### Point defects in crystals that contain antimony and their calculated distance to the site's neighbours and change in volume per atom

Using VASP with r2SCAN, the distance to the site's neighbours and change in volume per atom were calculated for 17 point defects in crystals that contain antimony, and the results are collected below.

\begin{tabular}{lrrrr}
\hline
crystal & crystal structure & defect & mean distance to neighbours (Å) & change in volume (\%) \\
\hline
InSb & zinc blende & Sr-doped, cell of 32 atoms & 3.1488 & 2.36 \\
Ag12Sn3Sb & Pmm2 & 8.33\% Mg & 3.0024 & 0.74 \\
CdSb & Pbca & 6.25\% Al & 2.8377 & 0.18 \\
LiZnSb & P4/nmm & 25\% Ge, +0.5\% biaxial strain in the (100) plane & 2.7993 & -3.63 \\
Ga2In2SbAs3 & Amm2 & 25\% Pb & 2.7921 & 2.57 \\
BaCdSbF & P4/nmm & 25\% Si & 2.7379 & -2.28 \\
Al2In2Sb3As & Pmm2 & 25\% Ti & 2.7337 & -1.04 \\
AlGa4Sb5 & Imm2 & 25\% Ge & 2.7333 & 2.24 \\
Ga4SbAs3 & R3m & Te-doped, cell of 32 atoms & 2.7163 & 2.78 \\
AlGa3Sb4 & P3m1 & 25\% Sn & 2.6709 & 0.09 \\
AlGa2In2Sb5 & Imm2 & Si-doped, cell of 30 atoms & 2.6588 & 0.50 \\
Al2GaSb2As & Imm2 & Ge-doped, cell of 30 atoms & 2.6490 & 0.94 \\
CoSb3 & Im-3 & 25\% Ni & 2.5639 & 1.17 \\
Ga2SbAs & P3m1 & 11.1\% S & 2.5319 & 0.39 \\
In3SbAs2 & Cm & Si-doped, cell of 24 atoms & 2.4968 & -1.41 \\
Ga3SbAs2 & P3m1 & S-doped, cell of 36 atoms & 2.4866 & -0.75 \\
CsSbO3 & cubic perovskite & 12.5\% Sn & 2.1486 & 0.88 \\
\hline
\end{tabular}

The largest distance to the site's neighbours in the table belongs to Sr-doped InSb (3.1488 Å). The smallest belongs to CsSbO3 with 12.5% Sn (2.1486 Å). Comparing distance to the site's neighbours with change in volume per atom across the table reveals no clear trend. Al2In2Sb3As with 25% Ti and Te-doped Ga4SbAs3 have nearly the same distance to the site's neighbours (2.7337 Å and 2.7163 Å) but clearly different values of change in volume per atom (-1.04 % and 2.78 %).